The table below lists the maximum shift of a host atom, outward shift of the neighbours, gap between filled and empty levels and defect formation energy of 8 point defects in crystals that contain cadmium. All values were calculated with PBEsol in SIESTA 5.4.2.

| crystal | crystal structure | defect | max. shift of a host atom (Å) | mean outward shift of neighbours (Å) | gap between filled and empty levels (eV) | defect formation energy (eV) |
|---|---|---|---|---|---|---|
| Cd6Te2Se3S | P3m1 | Te vacancy (site 1 of 2), cell of 35 atoms | 0.75 | -0.5 | 0.14 | 2.04 |
| Ca2MgCdI2N2 | Cmm2 | Mg-on-Ca antisite, cell of 32 atoms | 0.14 | -0.1 | 0.63 | 0.95 |
| Zn3CdO4 | P3m1 | O vacancy (site 1 of 4), cell of 31 atoms | 0.32 | -0.2 | 0.67 | 4.29 |
| Cd5HgS6 | P3m1 | Hg-on-Cd antisite (site 3 of 5), cell of 36 atoms | 0.03 | 0.0 | 0.78 | 0.53 |
| GaCd2AgSe4 | Pmn2_1 | Se vacancy (site 2 of 3), cell of 31 atoms | 1.17 | -0.6 | 0.85 | 2.18 |
| ZnCdO2 | R3m | O vacancy (next to 1 Cd and 3 Zn), cell of 27 atoms | 0.46 | 0.0 | 0.98 | 3.45 |
| Zn2Cd2SeS3 | P3m1 | S vacancy (site 2 of 3), cell of 31 atoms | 0.50 | -0.3 | 0.99 | 2.83 |
| ZnCdHgS3 | P3m1 | S vacancy (next to 3 Cd and 1 Hg), +2% biaxial strain in the (0001) plane, cell of 23 atoms | 1.21 | -0.3 | 1.48 | 2.70 |

The 3 crystals that contain selenium had a mean outward shift of the neighbours of -0.5 Å, while the mean for the remaining crystals was -0.1 Å. Crystals with a larger maximum shift of a host atom tended to have a smaller outward shift of the neighbours. The O vacancy in ZnCdO2 and the Mg-on-Ca antisite in Ca2MgCdI2N2 went against this. With 0.46 Å, the O vacancy in ZnCdO2 had a larger maximum shift of a host atom than the Mg-on-Ca antisite in Ca2MgCdI2N2, which had 0.14 Å. Even so, the outward shift of the neighbours of the O vacancy in ZnCdO2, 0.0 Å, was larger than that of the Mg-on-Ca antisite in Ca2MgCdI2N2, -0.1 Å.

All defects were treated as neutral. Their energies referred to atoms exchanged with the pure elements.